# Crystals that contain titanium, volume per atom, formation energy and density

Below are volume per atom, formation energy and density of 13 crystals that contain titanium, calculated with PBE using GPAW.

| crystal | volume per atom (Å³) | formation energy (eV/atom) | density (g/cm³) |
|---|---|---|---|
| HfTiNbN3 (P3m1) | 10.74 | -1.45 | 9.313 |
| TiIrSi2 (P4/mmm) | 13.90 | -0.51 | 8.848 |
| TiNiPt2Si4 (Pm) | 14.86 | -0.52 | 8.505 |
| HfTiH2 (Pm) | 11.34 | -0.36 | 8.363 |
| TiPd (R-3m) | 15.92 | -0.36 | 8.049 |
| ZrHfTi2N2 (Pm) | 14.17 | -1.22 | 7.686 |
| Zr2TiN3 (I4/mmm) | 11.36 | -1.70 | 6.635 |
| SrZrTiPbO6 (F-43m) | 13.39 | -2.77 | 6.572 |
| BaSrTiSnO6 (Pmmm) | 13.41 | -2.62 | 6.036 |
| Ti2SiTe6 (C2/m) | 28.21 | -0.44 | 5.816 |
| ZrTiSiGe (Pmm2) | 17.27 | -0.54 | 5.764 |
| ZrTiSi2 (P2_1/m) | 16.42 | -0.83 | 4.937 |
| Li2ZrTi (Imma) | 20.09 | 0.10 | 3.162 |

Crystals with a larger volume per atom mostly have a lower density. TiNiPt2Si4 and Zr2TiN3 go against this: TiNiPt2Si4 has the larger volume per atom (14.86 Å³ vs 11.36 Å³), yet its density is higher (8.505 g/cm³ vs 6.635 g/cm³). Heavier atoms explain it: 76.1 u on average for TiNiPt2Si4 against 45.4 u for Zr2TiN3. As density is mean atomic mass divided by volume per atom, this outweighs the larger volume per atom of TiNiPt2Si4. At 9.313 g/cm³, the density of HfTiNbN3 is the highest here. The density of Li2ZrTi, 3.162 g/cm³, is the lowest. The density averages 5.793 g/cm³ over the 6 crystals that contain zirconium and 7.847 g/cm³ over the rest.